**Crystals with the half-Heusler structure and their calculated lattice parameter a and Fermi velocity**

Calculated values of the lattice parameter a and Fermi velocity are reported for 10 crystals with the half-Heusler structure. VASP was used throughout, with revTPSS as the method.

| crystal | a (Å) | mean Fermi velocity (×10⁵ m/s) |
|---|---|---|
| CoPtSi | 5.45 | 6.294 |
| PtRhSi | 5.61 | 9.158 |
| MnCoTe | 5.77 | 4.868 |
| MgPtSb | 6.28 | 8.272 |
| CdAgSb | 6.56 | 9.067 |
| MgAgSb | 6.49 | 7.117 |
| PdPtSi | 5.66 | 6.314 |
| PtIrSi | 5.62 | 10.860 |
| ZnAgSb | 6.33 | 10.009 |
| MgNiSb | 6.01 | 6.964 |

Among the crystals considered, CdAgSb has the largest lattice parameter a, at 6.56 Å, while the smallest lattice parameter a, 5.45 Å, is obtained for CoPtSi. When the lattice parameter a is compared with the Fermi velocity, no clear pattern emerges. A mean lattice parameter a of 6.33 Å is obtained for the 5 crystals that contain antimony, and one of 5.62 Å for the remaining crystals.